Calculated with PET-MAD-S 1.6 in UPET 0.3.1: density and elastic constant C11 of 11 crystals of space group F-43m.

| crystal | density (g/cm³) | C11 (GPa) |
|---|---|---|
| LiMgAgSn | 5.754 | 59.09 |
| TiAlCuW | 9.127 | 169.51 |
| Al5AgTe8 | 5.292 | 66.90 |
| CsRbInCuCl6 | 3.857 | 34.11 |
| LiAlPtSn | 8.978 | 101.44 |
| Sc2AuSn | 8.047 | 41.34 |
| KMg2Ga | 2.514 | 28.64 |
| MgZrInIr | 9.725 | 163.31 |
| SiGe5N8 | 6.230 | 418.34 |
| Cu4AuSn | 11.139 | 155.46 |
| Li2AlRh | 4.517 | 109.28 |

As a rule, where the elastic constant C11 is higher, the density is higher too. Li2AlRh and Sc2AuSn go against this. Li2AlRh has the higher elastic constant C11 (109.28 GPa against 41.34 GPa), yet its density is lower: 4.517 g/cm³ against 8.047 g/cm³.